**Tellurium vacancies: outward shift of the neighbours and gap between filled and empty levels**

Here are calculated values for 7 tellurium vacancies, covering outward shift of the neighbours and gap between filled and empty levels, obtained with rev-vdW-DF2 using CP2K.

```
crystal     crystal structure                                       defect  mean outward shift of neighbours (Å)  gap between filled and empty levels (eV)
LiSbTe2                 P-3m1                 Te vacancy, cell of 35 atoms                                -0.040                                      0.44
Mo4Te6SeS                  Pm   Te vacancy (site 3 of 6), cell of 23 atoms                                -0.042                                      0.00
W3MoTe4Se4                 Pm   Te vacancy (site 1 of 4), cell of 23 atoms                                -0.067                                      0.00
WMoTe4                  P-6m2  Te vacancy (next to 3 Mo), cell of 23 atoms                                -0.081                                      0.12
SnSb2Te4                 R-3m   Te vacancy (3-fold site), cell of 27 atoms                                -0.101                                      0.27
Ge2PbTe2Se               P3m1   Te vacancy (6-fold site), cell of 23 atoms                                -0.193                                      0.40
InTe                    P-6m2   Te vacancy (site 2 of 2), cell of 31 atoms                                -0.291                                      0.00
```

Looking at the outward shift of the neighbours, the extremes are the Te vacancy in LiSbTe2 at -0.040 Å and the Te vacancy in InTe at -0.291 Å. Comparing the gap between filled and empty levels with the outward shift of the neighbours row by row, no consistent pattern shows up. Taking only the 3 crystals that contain molybdenum, the average outward shift of the neighbours is -0.063 Å, compared with -0.156 Å for those that do not.